## Calculated formation energy, maximum zone-centre phonon frequency without LO shift and volume per atom for crystals of space group P4mm

The table below lists the formation energy, maximum zone-centre phonon frequency without LO shift and volume per atom of 7 crystals of space group P4mm, calculated with PET-OMat-S in UPET.

| crystal | formation energy (eV/atom) | max. phonon at Γ, no LO shift (cm⁻¹) | volume per atom (Å³) |
|---|---|---|---|
| In4Au3Sn | -0.096 | 122.28 | 23.4 |
| TaCoPtRu | -0.167 | 186.02 | 14.7 |
| Ta2CuRu | -0.103 | 203.52 | 15.6 |
| TiTaW2 | -0.019 | 258.29 | 16.7 |
| MnFe2Co5Pt2 | -0.043 | 283.21 | 12.3 |
| Fe2Cu2AsP | 0.021 | 394.37 | 12.5 |
| YScGa2N4 | -0.882 | 733.67 | 11.8 |

Reading down the volume per atom column, the largest value is that of In4Au3Sn, 23.4 Å³, and the smallest value is that of YScGa2N4, 11.8 Å³. The maximum zone-centre phonon frequency without LO shift and the volume per atom tend to run in opposite directions: where the maximum zone-centre phonon frequency without LO shift is higher, the volume per atom is usually smaller. An exception: TiTaW2 has a higher maximum zone-centre phonon frequency without LO shift than TaCoPtRu (258.29 cm⁻¹ and 186.02 cm⁻¹), but the volume per atom of TiTaW2, 16.7 Å³, is larger than that of TaCoPtRu, 14.7 Å³.